# Volume per atom and transverse speed of sound for a set of crystals that contain fluorine

Here we compare 12 crystals that contain fluorine. For each one the table gives the volume per atom and transverse speed of sound. The values come from SevenNet-0+D3(BJ) calculations in SevenNet 0.13.0.

\begin{tabular}{lrrr}
\hline
crystal & structure & volume per atom (Å³) & transverse speed of sound (km/s) \\
\hline
Cd2HgF6 & C2/c & 13.8 & 1.4 \\
SrZnNF & P4/nmm & 14.0 & 2.3 \\
K2PdF6 & Fm-3m & 15.9 & 1.7 \\
BaLiF3 & cubic perovskite & 13.0 & 2.7 \\
RbBF4 & Cmcm & 18.0 & 1.3 \\
BaSrF4 & Imma & 18.5 & 2.3 \\
BaLiGaF6 & P-31c & 14.9 & 2.3 \\
BaSrF4 & Fd-3m & 18.5 & 2.3 \\
Cd2HgF6 & C2/m & 13.8 & 1.5 \\
BaSrCa2F8 & P2/m & 16.0 & 2.6 \\
LiLuF4 & P2/c & 11.3 & 1.8 \\
RbKMnF4 & I4mm & 17.6 & 2.3 \\
\hline
\end{tabular}

The volume per atom neither rises nor falls in any clear way with the transverse speed of sound here. The mean volume per atom is 13.1 Å³ for the 3 crystals that contain lithium and 16.2 Å³ for all others.